Below are formation energy and maximum atomic spin moment for 11 crystals of space group I4/mmm, as obtained from calculations with LDA in VASP 6.6.1. The column for mean atomic mass is computed from the formula alone. These calculations do not show whether all of these crystals can be made. Some of them exist only on paper.

<table>
<tr><th>crystal</th><th>formation energy (eV/atom)</th><th>mean atomic mass (u)</th><th>max. spin moment of an atom (μB)</th></tr>
<tr><td>LaGdB8C4</td><td>0.0263</td><td>30.8</td><td>6.5</td></tr>
<tr><td>Ba3Fe2O6</td><td>−2.3573</td><td>56.3</td><td>3.2</td></tr>
<tr><td>Ba2GaFeO4F2</td><td>−2.7186</td><td>50.2</td><td>3.1</td></tr>
<tr><td>LaNdB8C4</td><td>−0.0097</td><td>29.8</td><td>3.1</td></tr>
<tr><td>Fe3Pd4Pt</td><td>−0.0262</td><td>98.5</td><td>3.0</td></tr>
<tr><td>Sr3Fe2O6</td><td>−2.5055</td><td>42.8</td><td>2.8</td></tr>
<tr><td>Fe2Ni</td><td>0.0174</td><td>56.8</td><td>2.1</td></tr>
<tr><td>Ni2Pt</td><td>−0.0174</td><td>104.2</td><td>0.6</td></tr>
<tr><td>Ca2Cu3Cl2O4</td><td>−1.7528</td><td>36.9</td><td>0.3</td></tr>
<tr><td>Sr2Cu3Cl2O4</td><td>−1.7890</td><td>45.5</td><td>0.2</td></tr>
<tr><td>FeSiGe</td><td>−0.3556</td><td>52.2</td><td>0.0</td></tr>
</table>

Sorting the entries by mean atomic mass does not produce any clear trend in maximum atomic spin moment. Of all entries, LaGdB8C4 shows the largest maximum atomic spin moment (6.5 μB) and FeSiGe the smallest (0.0 μB).